# A table of density, lattice thermal conductivity at 300 K and minimum optical phonon frequency for crystals of three elements

Collected here are 6 crystals of three elements together with their density, lattice thermal conductivity at 300 K and minimum optical phonon frequency, as calculated in the unnamed code with PBEsol.

```json
[
  {"crystal": "AlGa4N5", "structure": "I-4m2", "density (g/cm³)": 5.577, "lattice thermal conductivity at 300 K (W/(m K))": 108.6, "min. optical phonon at Γ (cm⁻¹)": 128.17},
  {"crystal": "MgZnO2", "structure": "Pmc2_1", "density (g/cm³)": 4.271, "lattice thermal conductivity at 300 K (W/(m K))": 29.3, "min. optical phonon at Γ (cm⁻¹)": 95.59},
  {"crystal": "Al3Sb2P", "structure": "Imm2", "density (g/cm³)": 3.797, "lattice thermal conductivity at 300 K (W/(m K))": 29.4, "min. optical phonon at Γ (cm⁻¹)": 61.45},
  {"crystal": "Al3InAs4", "structure": "Amm2", "density (g/cm³)": 4.274, "lattice thermal conductivity at 300 K (W/(m K))": 22.7, "min. optical phonon at Γ (cm⁻¹)": 47.72},
  {"crystal": "Zn2CdO3", "structure": "P3m1", "density (g/cm³)": 6.159, "lattice thermal conductivity at 300 K (W/(m K))": 9.2, "min. optical phonon at Γ (cm⁻¹)": 29.03},
  {"crystal": "ZnCd2Te3", "structure": "P3m1", "density (g/cm³)": 5.816, "lattice thermal conductivity at 300 K (W/(m K))": 4.6, "min. optical phonon at Γ (cm⁻¹)": 26.85}
]
```

The minimum optical phonon frequency ranges from 26.85 cm⁻¹ for ZnCd2Te3 up to 128.17 cm⁻¹ for AlGa4N5. On the whole, the lattice thermal conductivity at 300 K is higher where the minimum optical phonon frequency is higher, although the rule is not strict. MgZnO2 and Al3Sb2P provide a counterexample. The minimum optical phonon frequency of MgZnO2 is higher (95.59 cm⁻¹ against 61.45 cm⁻¹), but the lattice thermal conductivity at 300 K of MgZnO2 is lower (29.3 W/(m K) against 29.4 W/(m K)).